**Computed band gap and effective hole mass for a set of crystals that contain chlorine**

The table below lists the band gap and effective hole mass of 7 crystals that contain chlorine, as calculated with PW91 in GPAW. The structures used here were relaxed beforehand with PBE, a separate method from the one used for the properties. The mean atomic mass listed here is derived from the formula, not computed by the workflow.

| crystal | structure | band gap (eV) | hole mass (mₑ) | mean atomic mass (u) |
|---|---|---|---|---|
| Na4BrCl3 | I4/mmm | 4.7 | 1.79 | 34.8 |
| ScAlCl6 | R-3 | 2.9 | 0.87 | 35.6 |
| ScAlBr2Cl4 | P-1 | 2.0 | 1.10 | 46.7 |
| ScAlBr5Cl | P1 | 2.0 | 0.76 | 63.4 |
| ScAlBr4Cl2 | P-1 | 2.0 | 0.79 | 57.8 |
| LiAg3Br2Cl2 | P4mm | 0.8 | 0.57 | 70.2 |
| Cs4TaBiCl12 | R-3m | 1.1 | 3.37 | 74.8 |

Among all entries, Na4BrCl3 shows the largest band gap and LiAg3Br2Cl2 the smallest band gap, with values of 4.7 eV and 0.8 eV respectively. As a broad tendency, the crystals with a higher mean atomic mass are the ones with a smaller band gap, though not in every case. A counterexample appears with Cs4TaBiCl12 and LiAg3Br2Cl2: with 74.8 u against 70.2 u, Cs4TaBiCl12 has the higher mean atomic mass, and still its band gap is larger, at 1.1 eV compared with 0.8 eV.